## Crystals that contain vanadium: density and mean nearest-neighbour distance

Calculations with MACE-MPA-0 in MACE give the density and mean nearest-neighbour distance shown here. The set holds 13 crystals that contain vanadium. The formula fixes the mean atomic mass. It is not an output of the calculations.

| crystal | structure | mean atomic mass (u) | density (g/cm³) | mean nearest-neighbour distance (Å) |
|---|---|---|---|---|
| VPt | P4/mmm | 123.0 | 14.33 | 2.6926 |
| NbV | P4/nmm | 71.9 | 7.58 | 2.6924 |
| VPt | Pmma | 123.0 | 14.27 | 2.6865 |
| HfTi2VSi4 | Pmm2 | 54.7 | 5.98 | 2.5651 |
| TiVSi2Ge2 | C2 | 50.0 | 5.79 | 2.5650 |
| VCr2Sn | Ama2 | 68.4 | 7.65 | 2.4079 |
| Sr3V2O7 | I4/mmm | 39.7 | 5.05 | 2.1227 |
| HfVO4 | R-3m | 48.9 | 8.05 | 2.0867 |
| VMoN | I4_1md | 53.6 | 7.94 | 2.0686 |
| Ti2V2CN | C2/m | 37.3 | 5.26 | 2.0201 |
| ZrHfVN3 | Imm2 | 60.4 | 8.96 | 2.0119 |
| VZn4AlO8 | P2/m | 33.4 | 5.21 | 1.9176 |
| V2O5 | Cmmm | 26.0 | 3.61 | 1.8433 |

As a rule, a higher density goes with a higher mean atomic mass. Some crystals may not follow it. One exception is HfVO4 compared with NbV. The density of HfVO4 is higher (8.05 g/cm³ against 7.58 g/cm³). Its mean atomic mass, 48.9 u, is still lower than the 71.9 u of NbV. The volume per atom of NbV is 15.8 Å³. For HfVO4 it is 10.1 Å³. This difference is the reason NbV is less dense, even with its heavier atoms. Density is mean atomic mass divided by volume per atom. The highest density belongs to VPt (P4/mmm) (14.33 g/cm³). The lowest density belongs to V2O5 (3.61 g/cm³).